## Calculated lattice parameter c, estimated Vickers hardness and lattice parameter b of crystals of space group C222

This table collects calculated lattice parameter c, estimated Vickers hardness and lattice parameter b for 6 crystals of space group C222, obtained with SevenNet-0 in SevenNet 0.13.0.

```
crystal    c (Å)  estimated Vickers hardness (GPa)    b (Å)
In6SbAsP4   6.07                               3.0  18.5418
In6P5N      5.81                               3.5  17.3132
Ga6P5N      5.37                               4.5  16.0674
Al6P5N      5.31                               5.4  15.8668
AlGa2As3    5.74                               4.3  17.2362
In6AsP5     5.98                               4.2  17.9571
```

Al6P5N has the highest estimated Vickers hardness in the set, 5.4 GPa, while In6SbAsP4 has the lowest estimated Vickers hardness, 3.0 GPa. Most crystals with a larger lattice parameter b show a lower estimated Vickers hardness. In6AsP5 has a larger lattice parameter b than In6P5N, 17.9571 Å against 17.3132 Å. Its estimated Vickers hardness is nevertheless higher, 4.2 GPa against 3.5 GPa.